For 12 crystals of space group P3m1, I ran PBE calculations in CP2K 2026.2 and collected the Poisson's ratio and elastic constant C44 in the table below.

```
crystal,Poisson's ratio,C44 (GPa)
AlBPN,0.2067,83
GaAlP2,0.2444,40
Al2InSb3,0.2590,23
Al2GaP2N,0.2717,49
WSiC2,0.2800,79
In2BAs3,0.3120,27
ZnCd2Te3,0.3207,13
ZnCd2Se3,0.3354,15
Cd3Te2Se,0.3387,12
CdHg2Te3,0.3395,11
CdHg2Se3,0.3559,12
CdHg2S3,0.3614,14
```

The elastic constant C44 and the Poisson's ratio tend to move in opposite directions in this table. An exception to this is CdHg2S3 compared with Cd3Te2Se. Its elastic constant C44 is higher (14 GPa against 12 GPa), and still its Poisson's ratio (0.3614) is higher than that of Cd3Te2Se (0.3387). AlBPN sits at the low end with a Poisson's ratio of 0.2067, and CdHg2S3 at the high end with 0.3614.